### A table of minimum direct gaps for crystals of three elements

The following table gives calculated values for the minimum direct gaps of 19 crystals of three elements. The calculations were carried out in VASP 6.6.1 with PBE+rVV10L. These calculations start from crystal structures that had been relaxed with PBE+D3(BJ). The mean atomic mass is included for comparison. It is fixed by the formula and is not a computed result.

| crystal | mean atomic mass (u) | minimum direct gap (eV) |
|---|---|---|
| Al2SeS (R3m) | 41 | 2.41 |
| SbBrO (P4/nmm) | 73 | 1.94 |
| HfSnS4 (P-3m1) | 71 | 1.59 |
| HfSeS (P3m1) | 97 | 1.57 |
| MoTeSe (R3m) | 101 | 1.39 |
| W2Se3S (P3m1) | 106 | 1.33 |
| SiPbN2 (P3m1) | 66 | 1.23 |
| ZrSeS (P3m1) | 67 | 1.20 |
| W2TeS3 (P3m1) | 99 | 1.09 |
| Ga2SeS (R3m) | 63 | 1.08 |
| Mo4Te3S5 (Pm) | 77 | 1.05 |
| Mo2TeS3 (P3m1) | 69 | 0.99 |
| HfPtS4 (P2/m) | 84 | 0.90 |
| Ga4Se3S (P3m1) | 68 | 0.90 |
| Sn3Se5S (R3) | 87 | 0.76 |
| MoTeSe (P-6m2) | 101 | 0.71 |
| Al2PN (P-6m2) | 25 | 0.58 |
| GaTlS2 (P-6m2) | 85 | 0.31 |
| Ga2TeSe (R3m) | 87 | 0.27 |

If we compare mean atomic mass and minimum direct gap, no consistent pattern emerges in this set. Of the crystals in the table, 4 contain gallium. Their mean minimum direct gap is 0.64 eV, whereas the remaining crystals have a mean of 1.25 eV.